For 9 crystals that contain germanium, the minimum optical phonon frequency, elastic constant C12, electron mean free path at 300 K and shear modulus were calculated with PBEsol, using the unnamed plane-wave code. The values are collected below.

```
crystal    structure  min. optical phonon at Γ (cm⁻¹)  C12 (GPa)  electron mean free path at 300 K (nm)  shear modulus (GPa)
VWSi3Ge         P4mm                            151.4     147.25                                  11.67                163.4
ZrTaV2Ge2       P4mm                             93.9     208.24                                   6.77                 66.3
WMoGe            R3m                             90.0     139.66                                   2.75                 47.7
BaAuSi2Ge       I4mm                             89.9      70.97                                  11.41                 44.7
ZrTiGe         P-62m                            137.5      77.05                                   6.72                 83.9
Sc2GeTe         R-3m                            127.0      42.43                                  20.59                 41.8
Ru2SiGe       P4/mmm                            118.5     141.74                                  33.79                103.1
TaNiGe        P6_3mc                            121.9     142.00                                   5.33                 93.3
HfTiGe2       P4/mmm                             78.6     146.44                                   9.42                 40.5
```

In this table the minimum optical phonon frequency and the electron mean free path at 300 K show no clear relation. Of the crystals in the table, Ru2SiGe has the longest electron mean free path at 300 K, 33.79 nm, and WMoGe the shortest, 2.75 nm. Split by whether they contain silicon, the crystals give mean electron mean free paths at 300 K of 18.96 nm (the 3 that do) and 8.60 nm (the rest).